The table below lists the band gap, mean nearest-neighbour distance and surface energy of 8 films with (010) faces, and every value in it was calculated with PBEsol in Quantum ESPRESSO.

<table>
<tr><th>crystal</th><th>crystal structure</th><th>film</th><th>band gap (eV)</th><th>mean nearest-neighbour distance (Å)</th><th>surface energy (J/m²)</th></tr>
<tr><td>TiNbSi4(010)</td><td>Amm2</td><td>7.0 Å</td><td>0.0</td><td>2.4648</td><td>2.1</td></tr>
<tr><td>In2SbAs(010)</td><td>Cm</td><td>13.4 Å</td><td>0.5</td><td>2.6750</td><td>0.5</td></tr>
<tr><td>Cd3SeS2(010)</td><td>Imm2</td><td>18.8 Å</td><td>1.1</td><td>2.5178</td><td>0.4</td></tr>
<tr><td>AlGa2N3(010)</td><td>Imm2</td><td>4.7 Å</td><td>1.3</td><td>1.8560</td><td>2.0</td></tr>
<tr><td>ZnGeN2(010)</td><td>P2_1/c</td><td>15.9 Å</td><td>1.5</td><td>1.8733</td><td>1.4</td></tr>
<tr><td>La2MgTiO6(010)</td><td>P2_1/c</td><td>11.1 Å</td><td>2.9</td><td>2.0245</td><td>1.2</td></tr>
<tr><td>Si2N2O(010)</td><td>Cmc2_1</td><td>8.3 Å</td><td>3.0</td><td>1.6488</td><td>2.2</td></tr>
<tr><td>TaAlO4(010)</td><td>Pbcn</td><td>11.3 Å</td><td>3.4</td><td>1.8392</td><td>1.4</td></tr>
</table>

The mean nearest-neighbour distance and the band gap generally move in opposite directions here: where the mean nearest-neighbour distance is larger, the band gap is usually smaller. We should not expect the rule to hold for every pair. For La2MgTiO6(010) and AlGa2N3(010), the mean nearest-neighbour distance values are 2.0245 Å and 1.8560 Å, so La2MgTiO6(010) has the larger one, but the band gap values are 2.9 eV and 1.3 eV, and the band gap of La2MgTiO6(010) is larger. The mean nearest-neighbour distance of AlGa2N3(010) (1.8560 Å) is almost equal to that of TaAlO4(010) (1.8392 Å), and yet their values of band gap are clearly apart: 1.3 eV for AlGa2N3(010) and 3.4 eV for TaAlO4(010).